We calculate the density and volume per atom of 16 elemental crystals with BLYP+D4, using VASP, and collect the results in the table below.

| crystal | density (g/cm³) | volume per atom (Å³) |
|---|---|---|
| C (C2/m) | 2.4 | 8.4 |
| V (P-1) | 6.4 | 13.3 |
| V (Fmmm) | 6.4 | 13.3 |
| Ir (fcc) | 22.0 | 14.5 |
| W (bcc) | 19.0 | 16.1 |
| Ti (bcc) | 4.7 | 17.0 |
| Ag (fcc) | 10.3 | 17.4 |
| Ag (bcc) | 10.2 | 17.6 |
| Ga (Pm-3m) | 6.0 | 19.3 |
| Li (bcc) | 0.6 | 19.6 |
| Zr (hcp) | 6.4 | 23.6 |
| Sn (bcc) | 7.1 | 27.9 |
| In (hcp) | 6.8 | 28.0 |
| Sn (I4/mmm) | 7.0 | 28.0 |
| Pb (bcc) | 10.9 | 31.6 |
| Ca (bcc) | 1.7 | 40.0 |

Ca has the largest volume per atom in the table, 40.0 Å³, and C has the smallest, 8.4 Å³. If you sort by density, the volumes per atom come out with no clear pattern. The density of a crystal is its mean atomic mass over its volume per atom. A factor of 1.6605 converts u per Å³ into g/cm³.